# Lattice parameter a and density of crystals of space group P4/nmm that contain germanium

The following table gives calculated lattice parameter a and density for 10 crystals of space group P4/nmm that contain germanium. The calculations used r2SCAN and were carried out in the unnamed plane-wave code.

\begin{tabular}{lrr}
\hline
crystal & a (Å) & density (g/cm³) \\
\hline
NiIrGe & 3.60 & 13.61 \\
NiPtGe & 3.64 & 13.31 \\
NbGeSb & 3.73 & 8.32 \\
NbNiGe2 & 3.66 & 8.31 \\
ZrCoGe2 & 3.78 & 7.66 \\
LaAlGe & 4.30 & 5.73 \\
CuGeO2 & 3.73 & 4.98 \\
LiAlGe & 4.04 & 3.23 \\
NaAlGe & 4.15 & 3.22 \\
KAlGe & 4.29 & 3.02 \\
\hline
\end{tabular}

The largest lattice parameter a in the table belongs to LaAlGe, and the smallest lattice parameter a belongs to NiIrGe. Sorting by density and by lattice parameter a gives broadly opposite orders, since crystals with a higher density tend to have a smaller lattice parameter a. When LaAlGe and LiAlGe are compared, the tendency is reversed: LaAlGe has the higher density, 5.73 g/cm³ against 3.23 g/cm³, yet its lattice parameter a is larger, 4.30 Å against 4.04 Å.